# Mean nearest-neighbour distance and formation energy of crystals that contain aluminium

For 16 crystals that contain aluminium, mean nearest-neighbour distance and formation energy were calculated with PET-MAD-S 1.6, using UPET. The table gives the results. The mean atomic mass is not a calculated result. It follows from the formula.

| crystal | mean nearest-neighbour distance (Å) | formation energy (eV/atom) | mean atomic mass (u) |
|---|---|---|---|
| AlN (P6_3/mmc) | 1.9063 | -1.55 | 20.5 |
| AlGaSe3 (C2/m) | 2.4338 | -0.78 | 66.7 |
| LaAl3Pd (I4mm) | 2.6339 | -0.76 | 65.3 |
| NbAlRu2 (P4/mmm) | 2.6690 | -0.63 | 80.5 |
| ScAlIn2As4 (P3m1) | 2.5680 | -0.58 | 75.2 |
| LaAl3Cu (I4mm) | 2.6014 | -0.51 | 56.7 |
| Al2In3As2P3 (Imm2) | 2.4758 | -0.48 | 64.1 |
| AlGa5SbP5 (Cm) | 2.3793 | -0.46 | 54.4 |
| Al2GaIn4As7 (C2) | 2.5179 | -0.44 | 79.1 |
| Al4CuRh (I422) | 2.5464 | -0.43 | 45.7 |
| Al2GaInSb4 (Pm) | 2.6831 | -0.23 | 90.7 |
| AlGa4InSb6 (P3m1) | 2.6744 | -0.22 | 95.9 |
| AlIr7 (Fm-3m) | 2.7119 | -0.20 | 171.6 |
| Al4CuAg (Cmme) | 2.5743 | -0.02 | 46.6 |
| AlSb (NiAs type) | 2.8611 | 0.02 | 74.4 |
| MgAl2 (Cmcm) | 2.8849 | 0.03 | 26.1 |

The mean nearest-neighbour distance ranges from 1.9063 Å for AlN to 2.8849 Å for MgAl2. Mostly, the formation energy is higher in crystals whose mean nearest-neighbour distance is larger. The tendency does not always hold. For LaAl3Pd, the mean nearest-neighbour distance is larger than for AlGa5SbP5 (2.6339 Å against 2.3793 Å), and still its formation energy is lower (-0.76 eV/atom against -0.46 eV/atom).